## Calculated values of formation energy and band gap for crystals of space group P1 that contain nitrogen

Using Quantum ESPRESSO, we computed the formation energy and band gap of 8 crystals of space group P1 that contain nitrogen at the PBE level. The results are listed in the table.

| crystal | formation energy (eV/atom) | band gap (eV) |
|---|---|---|
| In5AsP3N | -0.10 | 0.000 |
| ScGaIn2N4 | -0.44 | 1.105 |
| Mg3ZnGe2Sn2N8 | -0.35 | 1.379 |
| Si2Ge3SnN8 | -0.19 | 1.812 |
| ScAl2Ga2N5 | -0.80 | 1.922 |
| Al4Ga3InN8 | -0.82 | 2.235 |
| Mg4Si2GeSnN8 | -0.80 | 2.649 |
| Al10GaBN12 | -1.22 | 3.648 |

Of all entries, the band gap is largest for Al10GaBN12, at 3.648 eV, and smallest for In5AsP3N, at 0.000 eV. The formation energy and the band gap are inversely correlated: where the formation energy is higher, the band gap is usually smaller. This trend is not without exceptions. Si2Ge3SnN8 has a higher formation energy than ScGaIn2N4 (-0.19 eV/atom against -0.44 eV/atom), yet its band gap is larger (1.812 eV against 1.105 eV).